# Calculated band gap, lattice parameter c, formation energy and density of crystals of space group I-42d

I ran PBEsol+D3 calculations in GPAW for 6 crystals of space group I-42d. The table gives the resulting band gap, lattice parameter c, formation energy and density for each of them.

\begin{tabular}{lrrrr}
\hline
crystal & band gap (eV) & c (Å) & formation energy (eV/atom) & density (g/cm³) \\
\hline
CdPbP2 & 0.00 & 11.8067 & 0.0736 & 6.2 \\
CdSnP2 & 0.47 & 11.4798 & -0.1240 & 5.0 \\
ZnGeAs2 & 0.32 & 11.1168 & -0.1361 & 5.5 \\
CdGeP2 & 0.95 & 10.7932 & -0.1313 & 4.7 \\
AgGaS2 & 0.92 & 10.4668 & -0.6026 & 4.9 \\
CdSiP2 & 1.19 & 10.4495 & -0.2422 & 4.1 \\
\hline
\end{tabular}

If I sort the table by density, the band gap values come out in exactly the opposite order, with no exception. The density ranges from 4.1 g/cm³ for CdSiP2 up to 6.2 g/cm³ for CdPbP2. Along CdSiP2 4.1 g/cm³, CdGeP2 4.7 g/cm³, CdSnP2 5.0 g/cm³, CdPbP2 6.2 g/cm³ only one element is replaced, each time by the next one down the same group, and the density goes up every time.